## Crystals that contain phosphorus: calculated maximum zone-centre phonon frequency without LO shift and transverse speed of sound

For 12 crystals that contain phosphorus we calculated the maximum zone-centre phonon frequency without LO shift and transverse speed of sound with PBEsol+D3, using SIESTA, and the results are collected in the table below.

\begin{tabular}{lrr}
\hline
crystal & max. phonon at Γ, no LO shift (cm⁻¹) & transverse speed of sound (km/s) \\
\hline
AlTlAsP (R3m) & 423.3 & 2.330 \\
AlInBiP (P3m1) & 409.6 & 2.063 \\
GaP (zinc blende) & 368.2 & 3.463 \\
AlP (zinc blende) & 449.8 & 4.367 \\
Al3SbAsP (P3m1) & 426.1 & 3.205 \\
LiZnP (half-Heusler) & 392.2 & 3.751 \\
Sr2Au2AsP (P-6m2) & 215.2 & 2.197 \\
InP (zinc blende) & 305.1 & 2.578 \\
SiBPN4 (R3) & 1384.7 & 5.627 \\
Al3AsP2 (Imm2) & 446.6 & 3.894 \\
BP (zinc blende) & 834.6 & 7.303 \\
In3AsP2 (Imm2) & 331.4 & 2.400 \\
\hline
\end{tabular}

There is a general tendency for the transverse speed of sound to be higher where the maximum zone-centre phonon frequency without LO shift is higher. AlInBiP and InP go against this tendency: with a maximum zone-centre phonon frequency without LO shift of 409.6 cm⁻¹, AlInBiP exceeds InP (305.1 cm⁻¹) in this respect, yet its transverse speed of sound, 2.063 km/s, is lower than that of InP, 2.578 km/s. Going down the group in the series BP 7.303 km/s, AlP 4.367 km/s, GaP 3.463 km/s, InP 2.578 km/s, the transverse speed of sound falls at every step.